Calculated bulk modulus, shear modulus and density of states at the Fermi level for crystals of space group P4/mmm

We calculated the bulk modulus, shear modulus and density of states at the Fermi level of 8 crystals of space group P4/mmm with PBE in the unnamed code, and the table collects the results.

| crystal | bulk modulus (GPa) | shear modulus (GPa) | DOS at the Fermi level (states/eV per atom) |
|---|---|---|---|
| YCd4PO4 | 87.1 | 35.31 | 0.0 |
| Ba2TiPbO6 | 122.4 | 77.94 | 0.0 |
| ReWO6 | 237.9 | 127.17 | 0.2 |
| Sr2ZrVO6 | 162.9 | 93.12 | 0.3 |
| Sr2ZrRuO6 | 158.2 | 83.36 | 0.3 |
| BaSnTeO2 | 60.1 | 30.61 | 0.4 |
| Ba2TiRuO6 | 156.4 | 92.88 | 0.4 |
| Nb2NiWMo4 | 226.0 | 85.06 | 1.2 |

A higher shear modulus tends to go with a higher bulk modulus in this table. Sr2ZrVO6 and Nb2NiWMo4 go against this tendency: Sr2ZrVO6 has the higher shear modulus (93.12 GPa against 85.06 GPa), yet its bulk modulus, 162.9 GPa, is lower than that of Nb2NiWMo4, 226.0 GPa. A mean bulk modulus of 113.0 GPa holds for the 3 crystals that contain barium, against 174.4 GPa for the rest. Whether every crystal listed here can actually be made is not settled by these calculations, and some are purely hypothetical.